Point defects in crystals that contain silicon: maximum gap near the Fermi level and change in volume per atom

For 10 point defects in crystals that contain silicon, maximum gap near the Fermi level and change in volume per atom were computed at the GFN1-xTB level with tblite, as listed below.

```
crystal  crystal structure                                             defect  max. gap near the Fermi level (eV)  change in volume (%)
Si9Ge5                 R3m                                            3.7% Sb                                 0.3                  0.63
SiGe                    Pm                                           8.33% Sb                                 0.3                  0.74
Si5SnC6                 Cm                         In-doped, cell of 36 atoms                                 2.5                  1.74
SiC                 P6_3mc  6.25% N, −1.5% biaxial strain in the (0001) plane                                 2.0                  0.02
SiN2                  Pa-3                         Na-doped, cell of 48 atoms                                 6.3                  1.33
Si4SnC5              I-4m2                         As-doped, cell of 50 atoms                                 1.8                  2.25
TiSi5C6               P3m1                         Sb-doped, cell of 48 atoms                                 0.7                  0.56
Si3SnC4                R3m                         In-doped, cell of 32 atoms                                 1.4                  0.66
TiSi3C4              P-4m2                         Hf-doped, cell of 32 atoms                                 0.6                  2.38
Si7SnC8              F-43m                         Sb-doped, cell of 32 atoms                                 2.0                  1.24
```

No clear relation between change in volume per atom and maximum gap near the Fermi level appears in this table.